**The band gaps of crystals that contain calcium compared**

Here we look at 9 crystals that contain calcium. Their band gaps, given in the table, come from calculations with LDA carried out in SIESTA. We start from structures that had already been relaxed with PBEsol. Only the mean atomic mass does not stem from the calculations, since the formula already determines it.

\begin{tabular}{lrrr}
\hline
crystal & structure & mean atomic mass (u) & band gap (eV) \\
\hline
CaPb3Se2S2 & P4/mmm & 110.5 & 0.2 \\
Ca3MgO4 & Pm-3m & 26.1 & 3.4 \\
CaRuO3 & cubic perovskite & 37.8 & 0.0 \\
CaSnO3 & cubic perovskite & 41.4 & 1.3 \\
CaGe3Se2S2 & P4/mmm & 60.0 & 0.0 \\
CaO & rock salt & 28.0 & 3.5 \\
CaCoNiAs2 & I-4m2 & 61.5 & 0.0 \\
CaAuAs & P6\_3mc & 104.0 & 0.0 \\
CaMgO2 & P4/mmm & 24.1 & 3.2 \\
\hline
\end{tabular}

Among the crystals, 5 contain oxygen. Their mean band gap is 2.3 eV, against 0.1 eV for the others. If we order the crystals by band gap, the mean atomic mass mostly decreases along the list, so a larger band gap tends to come with a lower mean atomic mass. CaPb3Se2S2 and CaRuO3 go against this tendency. CaPb3Se2S2 has the larger band gap (0.2 eV against 0.0 eV), yet its mean atomic mass is higher: 110.5 u against 37.8 u.